## Exercise: net spin moment per atom and lattice parameter c across crystals of space group R3 that contain oxygen

Consider 9 crystals of space group R3 that contain oxygen. For each of them, net spin moment per atom and lattice parameter c were calculated with PBE, using SIESTA, and the results are collected in the table.

```
crystal,net moment per atom (μB),c (Å)
Ti2FeNiO6,0.6,13.884
Ti2ZnNiO6,0.2,13.891
TiAl3O6,0.1,13.329
TiFe2BiO6,0.0,14.310
Sc2TiBiO6,0.1,14.573
LaFeBi2O6,0.5,15.030
Ti3VO6,0.1,14.085
Ti2CrNiO6,0.4,13.844
VIr3O6,0.2,13.786
```

- Of all entries, LaFeBi2O6 shows the largest lattice parameter c (15.030 Å), while TiAl3O6 shows the smallest (13.329 Å).
- Plotted against each other, net spin moment per atom and lattice parameter c would show no clear trend in this table.
- The 3 crystals that contain bismuth have a mean lattice parameter c of 14.638 Å. The others average 13.803 Å.